This screening covered 11 crystals of four elements. Their Debye temperature, bulk modulus and Young's modulus were computed with PET-MAD-S 1.6+D3(BJ) in UPET 0.3.1 and are collected in the table.

| crystal | structure | elastic Debye temperature (K) | bulk modulus (GPa) | Young's modulus (GPa) |
|---|---|---|---|---|
| Li2LuYF8 | I-4 | 385 | 88.7 | 93 |
| ZnCd3Te3S | R3m | 173 | 46.3 | 40 |
| Li2Zn2AsP | P-4m2 | 456 | 64.8 | 126 |
| ZrHf3Si4S4 | I4mm | 460 | 135.8 | 225 |
| Ba5Sr3Zn4S12 | Pm | 293 | 49.5 | 74 |
| BaSr7Zn4S12 | Pm | 322 | 53.4 | 80 |
| Zr3HfSi4S4 | I4mm | 504 | 129.0 | 215 |
| CsRbTiF6 | P3m1 | 264 | 31.5 | 44 |
| Rb4PdPtC4 | C2/m | 219 | 40.0 | 44 |
| ZrHfSn2S8 | C2/m | 286 | 45.2 | 69 |
| K4Ag2BiAs | Amm2 | 146 | 20.9 | 22 |

K4Ag2BiAs and Zr3HfSi4S4 mark the lower and upper limits of the Debye temperature, with 146 K and 504 K respectively. Crystals with a higher Debye temperature tend to have a higher Young's modulus as well, though not without exceptions. Compare Zr3HfSi4S4 and ZrHf3Si4S4. The Debye temperature of Zr3HfSi4S4 (504 K) is higher than that of ZrHf3Si4S4 (460 K), but the Young's modulus of Zr3HfSi4S4 (215 GPa) is lower than that of ZrHf3Si4S4 (225 GPa). Although the Debye temperature of Li2Zn2AsP (456 K) is close to that of ZrHf3Si4S4 (460 K), their Young's modulus differs clearly, at 126 GPa and 225 GPa.